### Point defects in crystals that contain sulfur: distance to the site's neighbours, density of states near the Fermi level and substitution energy

We have now calculated the distance to the site's neighbours, density of states near the Fermi level and substitution energy for 6 point defects in crystals that contain sulfur, using HSE06 in the unnamed plane-wave code, and the results are collected in the table.

| crystal | crystal structure | defect | mean distance to neighbours (Å) | DOS within 0.4 eV of the Fermi level (states/eV per atom) | substitution energy (eV) |
|---|---|---|---|---|---|
| ScS | rock salt | In-doped, cell of 54 atoms | 2.7846 | 0.4 | 3.77 |
| NbS | NiAs type | Te-doped, cell of 36 atoms | 2.7743 | 0.5 | 2.41 |
| CuAsS | Pnma | Cl-doped, cell of 24 atoms | 2.5465 | 0.1 | 0.71 |
| TiS | NiAs type | Zr-doped, cell of 36 atoms | 2.5274 | 0.4 | -0.07 |
| Cu2GeS3 | Imm2 | In-doped, cell of 30 atoms | 2.4717 | 0.2 | -0.33 |
| Nb3S4 | P6_3/m | Ti-doped, cell of 28 atoms | 2.6339 | 0.2 | -0.57 |

None of the other crystals reaches the substitution energy of In-doped ScS, which is 3.77 eV, and none goes below that of Ti-doped Nb3S4, which is -0.57 eV. Where the distance to the site's neighbours is larger, the substitution energy is usually higher too. Compare Ti-doped Nb3S4 with Zr-doped TiS. The distance to the site's neighbours is larger for Ti-doped Nb3S4 (2.6339 Å against 2.5274 Å), but the substitution energy of Ti-doped Nb3S4 is lower (-0.57 eV against -0.07 eV).